The table below lists 7 crystals of space group I-42m that contain sulfur with their density, lattice parameter a and formation energy, all calculated with PBE in the unnamed plane-wave code.

| crystal | density (g/cm³) | a (Å) | formation energy (eV/atom) |
|---|---|---|---|
| Cu2HgSnS4 | 5.4 | 5.64 | -0.3041 |
| HfSn3S8 | 4.9 | 6.15 | -0.4794 |
| GaCd2CuS4 | 4.5 | 5.61 | -0.6013 |
| HfNb3S8 | 5.1 | 6.08 | -0.7795 |
| HfTi3S8 | 4.2 | 6.03 | -1.0750 |
| ZrHf2SnS8 | 5.4 | 6.21 | -1.0982 |
| Zr3HfS8 | 4.7 | 6.25 | -1.3456 |

Crystals with a higher formation energy mostly have a smaller lattice parameter a, although this is a tendency rather than a strict rule. Not every pair follows this. Although HfSn3S8 has a higher formation energy than HfTi3S8 (-0.4794 eV/atom against -1.0750 eV/atom), its lattice parameter a is larger (6.15 Å against 6.03 Å). The lattice parameter a ranges from 5.61 Å for GaCd2CuS4 up to 6.25 Å for Zr3HfS8.